For 11 crystals of space group Cm, the formation energy, density of states near the Fermi level and mean nearest-neighbour distance listed here were calculated with optB88-vdW, using CP2K 2026.2.

```
crystal	formation energy (eV/atom)	DOS within 0.2 eV of the Fermi level (states/eV per atom)	mean nearest-neighbour distance (Å)
AlBSbN	-0.1949	0.32	1.88
LaYC2I2	-1.1834	0.28	2.31
Al3AsSeS2	-0.5005	0.37	2.34
VWS4	-1.1083	0.48	2.38
TiW3Si5	-0.1167	0.37	2.56
TaW3Si5	-0.0820	0.37	2.56
Ge7Sn3	0.0537	0.09	2.58
ZrW3Si5	-0.0690	0.37	2.59
Ge7Pb3	0.1548	0.13	2.61
W2MoSi5Ge	-0.1062	0.12	2.62
ReMoTe4	0.0471	0.44	2.74
```

Broadly, the formation energy and the mean nearest-neighbour distance move in the same direction: the higher the one, the larger the other, with some exceptions. For Ge7Sn3, the formation energy of 0.0537 eV/atom exceeds the -0.1062 eV/atom of W2MoSi5Ge, yet its mean nearest-neighbour distance is smaller, 2.58 Å against 2.62 Å, contrary to the trend. Across the table, the mean nearest-neighbour distance is largest for ReMoTe4 (2.74 Å) and smallest for AlBSbN (1.88 Å).